Below are the formation energy and minimum optical phonon frequency of 13 crystals that contain nitrogen. They come from PET-OMAD-S calculations in UPET. Mean atomic masses are taken from the formula alone.

\begin{tabular}{lrrrr}
\hline
crystal & structure & mean atomic mass (u) & formation energy (eV/atom) & min. optical phonon at Γ (cm⁻¹) \\
\hline
Y2ScAlN4 & Pmm2 & 38 & -1.557 & -280.28 \\
YAlIn2N4 & I-4m2 & 50 & -0.583 & -234.80 \\
Al4In2Sb5N & P3m1 & 80 & 0.027 & -204.62 \\
YScGa2N4 & P4/mmm & 41 & -0.898 & -185.66 \\
YScGaN3 & I4mm & 41 & -1.254 & -176.44 \\
In5P3N2 & Imm2 & 70 & -0.028 & 51.73 \\
Al2InAs2N & I-4m2 & 55 & -0.354 & 56.74 \\
Zr2HfNbN4 & Cmmm & 64 & -1.769 & 64.93 \\
Zr3Hf2NbN6 & P3m1 & 67 & -1.828 & 72.94 \\
Si2GeSn3N8 & C2 & 43 & -0.289 & 79.77 \\
Ta3WN4 & P-3m1 & 98 & -1.046 & 91.81 \\
Si2GeSn3N8 & Imm2 & 43 & -0.259 & 127.61 \\
Ca2HN & P-3m1 & 24 & -0.820 & 180.46 \\
\hline
\end{tabular}

Mean atomic mass and formation energy vary without a clear pattern across the table. The formation energy is highest for Al4In2Sb5N, at 0.027 eV/atom, and lowest for Zr3Hf2NbN6, at −1.828 eV/atom. The mean formation energy is −0.234 eV/atom among the 4 crystals that contain indium and −1.080 eV/atom among the remaining ones.

In the phonon table, a negative frequency represents an imaginary one. An imaginary frequency implies that the structure is unstable in this form.